**Calculated volume per atom and longitudinal speed of sound of crystals of two elements**

We report the volume per atom and longitudinal speed of sound of 17 crystals of two elements. The values were obtained from MACE-MPA-0 calculations in MACE.

\begin{tabular}{lrr}
\hline
crystal & volume per atom (Å³) & longitudinal speed of sound (km/s) \\
\hline
LuY (P-3m1) & 30.64 & 3.348 \\
In3Au (Immm) & 25.33 & 2.335 \\
CuSn4 (Ccce) & 24.65 & 2.913 \\
HgS (rock salt) & 21.87 & 3.296 \\
Mg7V (Fm-3m) & 21.68 & 5.649 \\
In2Ni (I4/mcm) & 18.89 & 3.744 \\
PaN (wurtzite) & 18.87 & 3.710 \\
LaSi6 (P4/nbm) & 18.21 & 5.777 \\
NbAs2 (C2/m) & 18.07 & 5.705 \\
Ta3W5 (Pmmm) & 16.75 & 5.118 \\
Co2Ag3 (R-3m) & 15.33 & 4.235 \\
Pd3Ir (Cu3Au type) & 14.95 & 4.654 \\
HfN (zinc blende) & 14.28 & 4.909 \\
V6Mo (R-3) & 13.70 & 5.912 \\
NbNi4 (I4/m) & 12.21 & 5.994 \\
FeNi3 (Cu3Au type) & 11.16 & 6.367 \\
Mn2N (P-31m) & 9.80 & 5.479 \\
\hline
\end{tabular}

There is a tendency for the longitudinal speed of sound to be lower where the volume per atom is larger. A departure from this pattern appears for Mg7V and Co2Ag3. The volume per atom is larger for Mg7V (21.68 Å³) than for Co2Ag3 (15.33 Å³), yet the longitudinal speed of sound is higher for Mg7V (5.649 km/s) than for Co2Ag3 (4.235 km/s).

The longitudinal speed of sound is highest for FeNi3 and lowest for In3Au. With volume per atom values of 21.87 Å³ and 21.68 Å³, HgS and Mg7V are close in volume per atom. Their longitudinal speed of sound values, 3.296 km/s and 5.649 km/s, are clearly apart.